The following table contains calculated values: the basal-plane phonon-limited resistivity at 300 K and longitudinal speed of sound of 13 crystals of two elements, obtained with PBEsol in the unnamed plane-wave code. The mean atomic mass follows from the formula and is therefore not a calculated result.

| crystal | basal-plane phonon-limited resistivity at 300 K (μΩ cm) | mean atomic mass (u) | longitudinal speed of sound (km/s) |
|---|---|---|---|
| TiH2 (I4/mmm) | 24.2 | 16.6 | 6.837 |
| TiAl (NiAs type) | 32.2 | 37.4 | 6.685 |
| Zr3C2 (P-3m1) | 23.5 | 59.5 | 6.034 |
| V3Pd2 (I4/mmm) | 17.9 | 73.1 | 5.629 |
| LaCu2 (P6/mmm) | 15.6 | 88.7 | 3.717 |
| TaNi3 (I4/mmm) | 8.4 | 89.3 | 5.568 |
| CuRu3 (P4/mmm) | 14.8 | 91.7 | 6.302 |
| NiRu5 (P-6m2) | 9.4 | 94.0 | 6.776 |
| Nb2Mo3 (I4/mmm) | 4.7 | 94.7 | 6.144 |
| Cu2Ir (I4/mmm) | 8.3 | 106.4 | 4.810 |
| NiW (P4/mmm) | 12.3 | 121.3 | 5.277 |
| Ta3Nb (P4/mmm) | 14.5 | 158.9 | 4.380 |
| AuPt (R-3m) | 4.4 | 196.0 | 3.838 |

TiAl shows the highest basal-plane phonon-limited resistivity at 300 K in the table (32.2 μΩ cm), while the lowest belongs to AuPt (4.4 μΩ cm). As the basal-plane phonon-limited resistivity at 300 K increases, the mean atomic mass mostly decreases. An exception is Ta3Nb. Its basal-plane phonon-limited resistivity at 300 K of 14.5 μΩ cm exceeds the 8.4 μΩ cm of TaNi3, but its mean atomic mass, 158.9 u, is higher than that of TaNi3, 89.3 u. A further exception is found when NiW is compared with Nb2Mo3: NiW has the higher basal-plane phonon-limited resistivity at 300 K (12.3 μΩ cm against 4.7 μΩ cm), yet its mean atomic mass is higher than that of Nb2Mo3 (121.3 u against 94.7 u).